**Surface energy and mean nearest-neighbour distance of films with (100) faces**

The table lists surface energy and mean nearest-neighbour distance for 8 films with (100) faces, all calculated with SevenNet-l3i5 in SevenNet.

| crystal | crystal structure | film | surface energy (J/m²) | mean nearest-neighbour distance (Å) |
|---|---|---|---|---|
| PdPtSiGe(100) | Pmn2_1 | 7.2 Å | 1.038 | 2.432 |
| CoRuSiGe(100) | P2_1 | 9.2 Å | 1.719 | 2.359 |
| Hf4CN(100) | Cmmm | 7.5 Å | 1.423 | 2.199 |
| MgAg2GeTe4(100) | I-42m | 12.7 Å | 0.284 | 2.697 |
| NiCu2(100) | C2/m | 11.4 Å | 1.995 | 2.456 |
| CaTiO3(100) | Pnma | 10.9 Å | 0.873 | 1.956 |
| NiPdSi2(100) | Pmn2_1 | 10.2 Å | 1.431 | 2.316 |
| Al2O3(100) | C2/m | 5.8 Å | 0.592 | 1.799 |

The largest mean nearest-neighbour distance in the table is that of MgAg2GeTe4(100) (2.697 Å), the smallest that of Al2O3(100) (1.799 Å). In this table the surface energy and the mean nearest-neighbour distance show no clear relation.